**Table of defect formation energy, maximum shift of a host atom and outward shift of the neighbours for hafnium vacancies**

Below are 10 hafnium vacancies. Their defect formation energy, maximum shift of a host atom and outward shift of the neighbours come from calculations with PBEsol in VASP 6.6.1.

| crystal | crystal structure | defect | defect formation energy (eV) | max. shift of a host atom (Å) | mean outward shift of neighbours (Å) |
|---|---|---|---|---|---|
| HfTiO4 | P2_12_12 | Hf vacancy, cell of 23 atoms | 16.962 | 0.241 | 0.1 |
| Ba2ZrHfO6 | P4/mmm | Hf vacancy, cell of 39 atoms | 16.938 | 0.167 | 0.1 |
| ZrHf4C5 | R-3m | Hf vacancy (site 1 of 2), cell of 29 atoms | 9.969 | 0.112 | 0.1 |
| ZrHfSe4 | – | Hf vacancy, sheet, cell of 35 atoms | 7.323 | 0.237 | 0.0 |
| Hf4C3N | Pm-3m | Hf vacancy (next to 4 C and 2 N), cell of 31 atoms | 7.188 | 0.119 | 0.1 |
| Hf3Al2WC2 | P3m1 | Hf vacancy (site 2 of 3), cell of 31 atoms | 5.946 | 0.084 | 0.1 |
| Zr2Hf2CN3 | Imm2 | Hf vacancy (next to 2 C and 4 N), cell of 31 atoms | 4.846 | 0.134 | 0.1 |
| ZrHfSi2 | Pmn2_1 | Hf vacancy, cell of 31 atoms | 3.842 | 0.115 | −0.1 |
| HfPtSi | Pnma | Hf vacancy, cell of 23 atoms | 3.733 | 0.134 | 0.0 |
| HfTiNb2Si4 | R3m | Hf vacancy, cell of 31 atoms | 3.331 | 0.216 | −0.2 |

There is a trend in the table. Crystals with a larger outward shift of the neighbours tend to have a higher defect formation energy. An exception is the Hf vacancy in Zr2Hf2CN3. Its outward shift of the neighbours is larger than that of the Hf vacancy in ZrHfSe4, at 0.1 Å against 0.0 Å. Its defect formation energy is lower, though, at 4.846 eV against 7.323 eV.

Each defect is neutral. Its energy is for atoms taken from or given to the pure elements.